### Mean nearest-neighbour distance and density across elemental crystals

Here are 13 elemental crystals with their mean nearest-neighbour distance and density. These values come from MS-PBEl calculations run in VASP 6.6.1.

| crystal | structure | mean nearest-neighbour distance (Å) | density (g/cm³) |
|---|---|---|---|
| Ge | P4_2/mnm | 2.464 | 4.589 |
| Ge | diamond | 2.465 | 5.228 |
| Ge | P6_3/mmc | 2.466 | 5.205 |
| V | bcc | 2.590 | 6.323 |
| Ru | bcc | 2.623 | 12.078 |
| Ru | hcp | 2.639 | 12.485 |
| Ru | fcc | 2.673 | 12.425 |
| Pt | hcp | 2.711 | 21.569 |
| Mo | bcc | 2.727 | 10.205 |
| Pt | R-3m | 2.727 | 21.643 |
| W | bcc | 2.736 | 19.357 |
| Pt | fcc | 2.762 | 21.739 |
| Ag | fcc | 2.896 | 10.429 |

Of all the entries, Ge (P4_2/mnm) has the lowest density (4.589 g/cm³), while Pt (fcc) has the highest (21.739 g/cm³). As a rough rule, crystals with a larger mean nearest-neighbour distance here also tend to have a higher density, though not in every case. Compare Ag with Pt (hcp). Although Ag has the larger mean nearest-neighbour distance, 2.896 Å against 2.711 Å, its density of 10.429 g/cm³ is lower than that of Pt (hcp), 21.569 g/cm³. The mean nearest-neighbour distance hardly separates Pt (hcp) (2.711 Å) from Mo (2.727 Å), but the density does: 21.569 g/cm³ for the first and 10.205 g/cm³ for the second.